The volume per atom and density of states near the Fermi level given below for 8 crystals of space group Immm were obtained from PBE calculations performed with the unnamed plane-wave code. The mean atomic mass listed in the table is not a calculated quantity but follows directly from the chemical formula.

```
crystal   volume per atom (Å³)  mean atomic mass (u)  DOS within 0.2 eV of the Fermi level (states/eV per atom)
Ti2MoN3                    9.8                 38.95                                                       0.47
V2MoN3                     9.2                 39.98                                                       0.85
Zr2TiS6                   19.6                 46.96                                                       0.43
Sr2CuO3                   14.9                 47.80                                                       0.12
NbPS                      16.4                 51.98                                                       0.61
Co2IrSi6                  13.7                 53.18                                                       0.36
Zr2MoN3                   11.5                 53.40                                                       0.42
PtRu2                     14.4                132.41                                                       0.85
```

We find no consistent trend linking the density of states near the Fermi level to the volume per atom among the entries listed. The mean volume per atom is 10.2 Å³ for the 3 crystals that contain molybdenum and 15.8 Å³ for those that do not. The values of volume per atom span the interval between 9.2 Å³, for V2MoN3, and 19.6 Å³, for Zr2TiS6.

Volumes obtained with PBE tend to be somewhat larger than measured values, so the corresponding densities are slightly underestimated.